## Results for crystals that contain platinum: elastic constant C13 and shear modulus

Here we have 10 crystals that contain platinum. Their elastic constant C13 and shear modulus were computed with MACE-MPA-0, using MACE.

| crystal | structure | C13 (GPa) | shear modulus (GPa) |
|---|---|---|---|
| CoCuPt | P6_3/mmc | 76.0 | 31.73 |
| Ni2PtTeO6 | R3 | 114.3 | 50.31 |
| Fe2Co2Au3Pt | P4mm | 117.8 | 47.32 |
| Al2GaPt2 | P3m1 | 120.8 | 60.41 |
| Fe3Ni4Pt | P4/mmm | 159.4 | 88.61 |
| Fe2Ni9Pt | P4/mmm | 168.6 | 97.27 |
| Fe3CoNiPt | P4mm | 170.5 | 73.19 |
| Co2Ni2Pt3Ru | P4mm | 179.4 | 102.27 |
| CoPt | P4/mmm | 183.7 | 111.87 |
| PtRhW6 | P4/mmm | 250.6 | 70.90 |

The highest elastic constant C13 in the table belongs to PtRhW6 (250.6 GPa), the lowest to CoCuPt (76.0 GPa). If you compare crystals two at a time, the one with the higher shear modulus mostly also has the higher elastic constant C13. The tendency does not hold for Fe2Ni9Pt and PtRhW6. The shear modulus is 97.27 GPa for Fe2Ni9Pt and 70.90 GPa for PtRhW6, while the elastic constant C13 is 168.6 GPa and 250.6 GPa respectively, so the elastic constant C13 of Fe2Ni9Pt is lower.